UPET calculations with PET-OMAD-S supplied the bulk modulus and Debye temperature of the 10 crystals that contain yttrium tabulated below.

```
crystal      structure  bulk modulus (GPa)  elastic Debye temperature (K)
YSn3        Cu3Au type                60.3                            128
YHf2Nb            Pmm2                85.6                            138
La2YSe3           Immm                68.5                            196
Na2CaYCuS4       P-42m                51.2                            269
Y3GaN4           P-4m2               120.6                            324
Y2GaN3            P3m1               124.1                            333
YTaO4             C2/c               159.1                            458
Y6ScAlN8          P2/m               172.1                            618
Y3Sc4N7           C2/m               176.5                            727
YMg2B6            R-3m               154.7                            890
```

YMg2B6 shows the highest Debye temperature in the table (890 K), while YSn3 shows the lowest (128 K). Crystals with a higher Debye temperature tend to have a higher bulk modulus as well. Na2CaYCuS4 runs against this tendency: its Debye temperature of 269 K is higher than that of YHf2Nb (138 K), yet its bulk modulus, 51.2 GPa, is lower than the 85.6 GPa of YHf2Nb.